All values in the table were calculated with PET-OMat-S using UPET 0.3.1. They cover the elastic constant C13 and Debye temperature of 15 crystals of four elements.

| crystal | structure | C13 (GPa) | elastic Debye temperature (K) |
|---|---|---|---|
| Na2Ta3MnO8 | R3m | 67.21 | 310 |
| Sc2AlGaO6 | R3 | 110.94 | 669 |
| Al4In4AsN7 | P3m1 | 77.14 | 441 |
| YSc2In2N5 | I4mm | 114.03 | 578 |
| Y2ScAlN4 | R-3m | 80.92 | 624 |
| AlIn4Sb2P3 | R3m | 29.61 | 243 |
| VAl2BiO6 | R3 | 79.24 | 529 |
| NbWSi3Ge | P4mm | 94.60 | 531 |
| Al2GaSbAs2 | P3m1 | 28.08 | 311 |
| Y4MgScIr2 | R-3m | 59.21 | 209 |
| NiAgAu4Sn6 | P3m1 | 52.55 | 167 |
| Hf4Al2CN | P-3m1 | 90.93 | 397 |
| TaWMo2N2 | P4mm | 189.01 | 479 |
| NaAg2PS4 | I-42m | 32.83 | 244 |
| ZrFePdSi2 | I-4m2 | 116.06 | 455 |

Sc2AlGaO6 has the highest Debye temperature in the table (669 K), and NiAgAu4Sn6 has the lowest Debye temperature (167 K). Across the table, elastic constant C13 and Debye temperature largely rise together. ZrFePdSi2 has a higher elastic constant C13 than Y2ScAlN4, 116.06 GPa against 80.92 GPa, but a lower Debye temperature, 455 K against 624 K. This runs against the trend. Averaged over the 4 crystals that contain scandium, the Debye temperature is 520 K, against 373 K for the rest.